Results for sheets that contain indium: ionisation energy, electron affinity and in-plane Young's modulus

This table gives the ionisation energy, electron affinity and in-plane Young's modulus of 8 sheets that contain indium. The values are results of calculations with PBEsol in VASP.

| crystal | ionisation energy (eV) | electron affinity (eV) | in-plane Young's modulus (N/m) |
|---|---|---|---|
| InCl3 | 8.14 | 4.17 | 17.5 |
| GaInCl6 | 7.98 | 3.97 | 22.9 |
| In2SeS | 6.17 | 4.42 | 54.0 |
| InSbS3 | 6.02 | 4.64 | 61.8 |
| In2Ge2S5 | 5.91 | 5.31 | 125.3 |
| InSbTeSe2 | 5.39 | 5.18 | 54.8 |
| MgIn2Se4 | 5.28 | 4.54 | 67.9 |
| InF | 4.83 | 3.01 | 16.7 |

Crystals with a higher in-plane Young's modulus tend to have a larger electron affinity as well. The rule is not strict. MgIn2Se4 is an exception. Its in-plane Young's modulus is higher than that of InSbTeSe2 (67.9 N/m against 54.8 N/m). Yet its electron affinity, 4.54 eV, is smaller than that of InSbTeSe2, 5.18 eV.